We run PBEsol calculations in GPAW on 10 sheets that contain bismuth and collect their band gap and mean nearest-neighbour distance in the table below.

| crystal | band gap (eV) | mean nearest-neighbour distance (Å) |
|---|---|---|
| Ge2Bi2Te | 0.000 | 2.68 |
| GeSnBi2Sb2Te8 | 0.186 | 2.96 |
| InBiTe2S | 0.518 | 2.85 |
| Bi4Sb2S9 | 0.673 | 2.71 |
| Bi3Sb3Te5Se3S | 0.732 | 2.90 |
| InBi2SbSe6 | 0.769 | 2.79 |
| InBi2SbS6 | 0.938 | 2.66 |
| AgBiP2Se6 | 1.392 | 2.33 |
| BiClO | 2.673 | 2.55 |
| YBi3Cl4O4 | 2.887 | 2.52 |

If we compare any two crystals, the one with the larger band gap most often has the smaller mean nearest-neighbour distance. Compare Bi3Sb3Te5Se3S with Ge2Bi2Te. With 0.732 eV against 0.000 eV, Bi3Sb3Te5Se3S has the larger band gap, yet its mean nearest-neighbour distance of 2.90 Å comes out larger than the 2.68 Å we find for Ge2Bi2Te. YBi3Cl4O4 has the largest band gap in the table, 2.887 eV, and Ge2Bi2Te has the smallest, 0.000 eV. Averaging the band gap over the 4 crystals that contain tellurium gives 0.359 eV. Over the remaining crystals it gives 1.555 eV.